The table below lists the bulk modulus, shear modulus and mean nearest-neighbour distance of 9 crystals that contain silicon, all calculated with PBE in the unnamed plane-wave code.

| crystal | structure | bulk modulus (GPa) | shear modulus (GPa) | mean nearest-neighbour distance (Å) |
|---|---|---|---|---|
| Cr3Si | Pm-3n | 246.5 | 155.9 | 2.323 |
| NbSi2 | P6_422 | 175.2 | 141.3 | 2.589 |
| HfPtSi | Pnma | 190.7 | 101.5 | 2.572 |
| CoNiSi4 | P4/mmm | 166.2 | 74.6 | 2.322 |
| Si9Ge | I-4m2 | 85.9 | 61.1 | 2.375 |
| Si4Ge3Sn | Fmm2 | 68.5 | 48.9 | 2.441 |
| SiGe2Sn | P-4m2 | 56.9 | 39.1 | 2.516 |
| BaSr3Si8 | R32 | 56.9 | 32.3 | 2.698 |
| SrSi2 | P4_332 | 58.6 | 30.9 | 2.689 |

Splitting the table by whether the crystals contain germanium gives mean bulk moduli of 70.4 GPa for those 3 and 149.0 GPa for the rest. In general, the shear modulus rises with the bulk modulus, though not in every case. A case that does not fit is the comparison of SrSi2 (bulk modulus 58.6 GPa, shear modulus 30.9 GPa) with SiGe2Sn (bulk modulus 56.9 GPa, shear modulus 39.1 GPa), where the higher bulk modulus is accompanied by a lower shear modulus.